Calculated volume per atom and formation energy of crystals of two elements

For each of 12 crystals of two elements, the file records the volume per atom and formation energy as calculated with PBE using GPAW.

```json
[
  {"crystal": "HfPd5 (F-43m)", "volume per atom (Å³)": 16.52, "formation energy (eV/atom)": -0.40},
  {"crystal": "Li2Zn (I4/mmm)", "volume per atom (Å³)": 16.47, "formation energy (eV/atom)": -0.11},
  {"crystal": "MnS2 (Fd-3m)", "volume per atom (Å³)": 18.60, "formation energy (eV/atom)": -0.56},
  {"crystal": "In3Te4 (Fd-3m)", "volume per atom (Å³)": 35.26, "formation energy (eV/atom)": -0.24},
  {"crystal": "NiSi (Pnma)", "volume per atom (Å³)": 12.25, "formation energy (eV/atom)": -0.50},
  {"crystal": "InTl (Imma)", "volume per atom (Å³)": 28.91, "formation energy (eV/atom)": 0.02},
  {"crystal": "MnBe12 (I4/mmm)", "volume per atom (Å³)": 8.21, "formation energy (eV/atom)": -0.06},
  {"crystal": "AuSn (NiAs type)", "volume per atom (Å³)": 23.90, "formation energy (eV/atom)": -0.19},
  {"crystal": "MgSe (rock salt)", "volume per atom (Å³)": 20.84, "formation energy (eV/atom)": -1.24},
  {"crystal": "TaNb3 (Fm-3m)", "volume per atom (Å³)": 18.11, "formation energy (eV/atom)": 0.00},
  {"crystal": "FeNi (P2/m)", "volume per atom (Å³)": 11.41, "formation energy (eV/atom)": -0.03},
  {"crystal": "Si2C (Imm2)", "volume per atom (Å³)": 13.13, "formation energy (eV/atom)": 0.10}
]
```

No consistent link between formation energy and volume per atom is apparent in these data. The highest formation energy in the table belongs to Si2C (0.10 eV/atom), and the lowest to MgSe (−1.24 eV/atom).